Density of states near the Fermi level and density of crystals of three elements

Below are 11 crystals of three elements. For each one the density of states near the Fermi level and density were calculated with LDA, using VASP 6.6.1.

```
crystal               DOS within 0.2 eV of the Fermi level (states/eV per atom)  density (g/cm³)
NbSeS (P-6m2)                                                             0.893             5.72
TiMoC (I4_1md)                                                            0.686             6.96
ZrNbO4 (P-4m2)                                                            0.637             6.60
ZrTi2O (Cmmm)                                                             0.625             6.01
La2Al3In (Pmm2)                                                           0.537             5.52
VWSi4 (F222)                                                              0.506             7.49
PdSiC (half-Heusler)                                                      0.464             6.33
Hf2SnC (P6_3/mmc)                                                         0.350            12.20
Nb2NiSi2 (Immm)                                                           0.292             7.22
Ta3WN4 (P-3m1)                                                            0.238            15.73
GaInBi2 (R3m)                                                             0.121             7.41
```

There is a trend. A higher density of states near the Fermi level tends to go with a lower density. Compare TiMoC and La2Al3In. The density of states near the Fermi level is higher for TiMoC, 0.686 states/eV per atom against 0.537 states/eV per atom. Still, the density of TiMoC is higher, 6.96 g/cm³ against 5.52 g/cm³. The density of states near the Fermi level ranges from 0.121 states/eV per atom for GaInBi2 to 0.893 states/eV per atom for NbSeS.